Computed volume per atom and density for a set of crystals that contain palladium

All entries in the table below, the volume per atom and density of 19 crystals that contain palladium, are results of calculations with WC performed in Quantum ESPRESSO.

\begin{tabular}{lrrr}
\hline
crystal & structure & volume per atom (Å³) & density (g/cm³) \\
\hline
CuPdO2 & R-3m & 11.0 & 7.6 \\
PdCu3N & Pm-3m & 11.2 & 9.2 \\
Ni2Pd & CdI2 type & 12.1 & 10.2 \\
CoNiPdRu & Pmmm & 12.5 & 10.8 \\
CoPdSO & R3m & 12.5 & 7.1 \\
FePd3 & Cu3Au type & 14.2 & 11.0 \\
AlPd3 & Cu3Au type & 14.4 & 10.0 \\
NbPd3 & I4/mmm & 15.1 & 11.3 \\
TaPd3 & Cu3Au type & 15.2 & 13.7 \\
AuPd3 & Cu3Au type & 15.3 & 14.0 \\
Au3Pd5 & I4/mmm & 15.6 & 15.0 \\
PdMoGe & P4/nmm & 15.6 & 9.7 \\
Ti3Pd & Pm-3n & 15.6 & 6.6 \\
CuAgPdSb & F-43m & 16.5 & 10.1 \\
AgPd2Sn & P4/mmm & 16.5 & 11.0 \\
Sc2ZnPd & Heusler & 17.8 & 6.1 \\
LaPd5 & P6/mmm & 18.1 & 10.3 \\
In2AuPd2 & P3m1 & 19.0 & 11.2 \\
ScPdSb & half-Heusler & 20.8 & 7.3 \\
\hline
\end{tabular}

No clear connection between the volume per atom and the density emerges from these data. In g/cm³, the density is 1.6605 times the mean atomic mass in u divided by the volume per atom in Å³. The density spans a range from 6.1 g/cm³ for Sc2ZnPd to 15.0 g/cm³ for Au3Pd5. Although Sc2ZnPd and LaPd5 share nearly the same volume per atom (17.8 Å³ versus 18.1 Å³), they differ clearly in density, at 6.1 g/cm³ and 10.3 g/cm³. The 3 crystals that contain gold have a mean density of 13.4 g/cm³, the others one of 9.5 g/cm³.